Crystals that contain vanadium: calculated net spin moment per atom and formation energy

Using VASP 6.6.1 at the PBEsol level, I obtained the net spin moment per atom and formation energy for 10 crystals that contain vanadium, as tabulated below. Unlike the other columns, the mean atomic mass requires no calculation and is derived from the formula alone.

```
crystal,structure,mean atomic mass (u),net moment per atom (μB),formation energy (eV/atom)
Li2VO2,C2/m,19.36,0.00,-1.797
TiV3O8,Pmmm,27.39,0.25,-2.617
Ti5VO10,Amm2,28.14,0.29,-2.957
LiVS2,R-3m,30.50,0.00,-1.136
HfV2SiO8,I-4,36.37,0.17,-2.735
NbVIn2O6,R-3,46.95,0.16,-1.931
TaVO4,P-4m2,49.31,0.33,-2.541
VMoSe4,Pc,77.13,0.16,-0.343
VSbTe2Se2,P2/m,97.64,0.00,-0.292
Hf4VN3,P6_3/mmc,100.87,0.18,-1.399
```

Crystals with a higher formation energy tend to have a smaller net spin moment per atom. An exception: VMoSe4 has a higher formation energy than Li2VO2 (-0.343 eV/atom against -1.797 eV/atom), yet its net spin moment per atom of 0.16 μB is larger than the 0.00 μB of Li2VO2.